All values in the table were calculated with PET-OMat-S in UPET 0.3.1 and give the Poisson's ratio, volume per atom and elastic constant C33 of 16 crystals that contain ruthenium.

```
crystal       structure  Poisson's ratio  volume per atom (Å³)  C33 (GPa)
Zr2RuN3           P-3m1            0.278                  11.2     369.14
Co3RuSi3Ge           R3            0.293                  11.9     344.70
CoNiRu             P3m1            0.266                  12.0     372.18
NiCuRu             P3m1            0.299                  12.3     335.74
CoRhRu             I4mm            0.227                  12.9     349.61
Co2Ni2RuSi10        R3m            0.361                  13.4     225.87
Ru4Si3Ge             R3            0.307                  13.6     334.85
NiAgRu2            R-3m            0.312                  14.0     308.95
TiCoRuW            P4mm            0.328                  14.0     302.50
CoRuSi4          P4/mmm            0.369                  14.1     195.02
NbAl2Ru3          P-3m1            0.294                  14.4     349.66
Nb2Ru9Mo         P4/mmm            0.298                  14.7     361.85
Al5NiRu             R3m            0.347                  14.7     194.53
Ti2AlRu          P4/mmm            0.357                  15.4     164.66
ZrPdRuSi2         I-4m2            0.293                  15.7     316.93
Al4CuRu            R-3m            0.366                  16.6     163.37
```

In the table, the highest Poisson's ratio belongs to CoRuSi4 (0.369) and the lowest Poisson's ratio to CoRhRu (0.227). The crystals with a higher elastic constant C33 mostly have a lower Poisson's ratio. Against this tendency, Nb2Ru9Mo has a higher elastic constant C33 than Co3RuSi3Ge (361.85 GPa and 344.70 GPa) and still a higher Poisson's ratio (0.298 and 0.293). The same holds for Zr2RuN3 and CoRhRu: although the elastic constant C33 of Zr2RuN3 (369.14 GPa) is higher than that of CoRhRu (349.61 GPa), the Poisson's ratio of Zr2RuN3 (0.278) is higher than that of CoRhRu (0.227). For the 4 crystals that contain aluminium, the mean Poisson's ratio is 0.341, compared with 0.303 for the rest. For CoRhRu and NbAl2Ru3, the elastic constant C33 is almost the same (349.61 GPa, 349.66 GPa), while the Poisson's ratio differs clearly (0.227, 0.294).